Results for crystals that contain nitrogen: band gaps

For 8 crystals that contain nitrogen, the band gaps were computed at the PBEsol level in Elk and are listed here. Structure relaxation had been done in advance, with PBE. The mean atomic mass in the table was taken from the formula, not calculated.

```
crystal  structure  band gap (eV)  mean atomic mass (u)
Sc5InN6       P2/m            0.5                 35.30
AlN      NiAs type            4.7                 20.49
Sc2AlN3     I4/mmm            0.2                 26.49
Sc2GaN3      P-3m1            0.7                 33.61
W2N          P-31m            0.0                127.23
AlN      rock salt            4.4                 20.49
HfWN2        P-6m2            0.0                 97.59
TiNbCN      P4/mmm            0.0                 41.70
```

On the whole, the mean atomic mass tended to be lower where the band gap was larger. An exception to this was found in Sc5InN6 compared with Sc2AlN3: 0.5 eV against 0.2 eV for the band gap, which is larger for Sc5InN6, but 35.30 u against 26.49 u for the mean atomic mass, which is higher for Sc5InN6. We split the table into the 3 crystals that contain aluminium and the rest. Their mean band gaps were 3.1 eV and 0.2 eV.

Band gaps from PBEsol tend to be smaller than measured band gaps.